The density of states near the Fermi level and Fermi velocity shown below were not measured but calculated, with WC in GPAW 26.7.0, for 8 crystals of space group P-6m2. For these calculations we started from crystal structures that had been relaxed with LDA. The mean atomic mass in the table is not a result of the calculations. It follows directly from the chemical formula.

```
crystal	mean atomic mass (u)	DOS within 0.2 eV of the Fermi level (states/eV per atom)	mean Fermi velocity (×10⁵ m/s)
ZrNbN2	53	0.4	4.4
ZrHfN2	74	0.3	6.4
ZrMoN2	54	0.5	2.6
HfTaN2	97	0.3	5.0
ZrTaN2	75	0.4	4.6
ZrTiN2	42	0.3	5.4
TaMoN2	76	0.5	3.6
TiTaN2	64	0.4	3.9
```

Of all the crystals listed, ZrHfN2 has the highest Fermi velocity (6.4 ×10⁵ m/s) and ZrMoN2 the lowest (2.6 ×10⁵ m/s). In most cases, the crystal with the higher density of states near the Fermi level of a pair is also the one whose Fermi velocity is lower, so one property tends to fall as the other rises. A clean comparison is possible when only one element changes, moving down a group of the periodic table. In the series TiTaN2 3.9 ×10⁵ m/s, ZrTaN2 4.6 ×10⁵ m/s, HfTaN2 5.0 ×10⁵ m/s, the Fermi velocity rises at every step.